## Electron–phonon coupling constant, basal-plane product of resistivity and mean free path and Fermi velocity of crystals of space group P-3m1, calculated values

Here are the electron–phonon coupling constant, basal-plane product of resistivity and mean free path and Fermi velocity of 13 crystals of space group P-3m1. None of these values is taken from experiment: each comes from my own r2SCAN calculation in the unnamed plane-wave code.

```
crystal  electron–phonon coupling λ  basal-plane product of resistivity and mean free path (×10⁻¹⁶ Ω m²)  mean Fermi velocity (×10⁵ m/s)
Zr2PC                         1.587                                                               13.135                           3.278
VWC2                          0.726                                                                8.068                           3.441
TiAl                          0.656                                                                8.311                           3.982
TiAg                          0.622                                                               20.689                           2.343
Ta2W                          0.613                                                                6.206                           4.760
TaVC2                         0.564                                                               12.829                           3.602
Zr2CN                         0.563                                                               22.852                           5.357
Nb2Mo                         0.560                                                                5.489                           5.602
AuPdSn2                       0.480                                                               10.876                          10.187
AuRhSn2                       0.472                                                                8.383                           8.664
NiAuSn2                       0.425                                                                9.320                           7.764
CoAuSn2                       0.350                                                                7.943                           6.544
W2Mo                          0.303                                                                7.843                           8.357
```

The Fermi velocity is highest for AuPdSn2, with 10.187 ×10⁵ m/s, and lowest for TiAg, with 2.343 ×10⁵ m/s. The Fermi velocity and the electron–phonon coupling constant tend to move in opposite directions: where the Fermi velocity is higher, the electron–phonon coupling constant is mostly smaller.

I note an exception in AuPdSn2 and CoAuSn2: AuPdSn2 has the higher Fermi velocity (10.187 ×10⁵ m/s, against 6.544 ×10⁵ m/s for CoAuSn2), while its electron–phonon coupling constant of 0.480 is larger than the 0.350 of CoAuSn2. Comparing VWC2 with TiAg gives another exception: although VWC2 has the higher Fermi velocity, 3.441 ×10⁵ m/s against 2.343 ×10⁵ m/s, its electron–phonon coupling constant (0.726) is larger than that of TiAg (0.622). I average the Fermi velocity separately: 8.290 ×10⁵ m/s for the 4 crystals that contain tin, and 4.525 ×10⁵ m/s for the rest.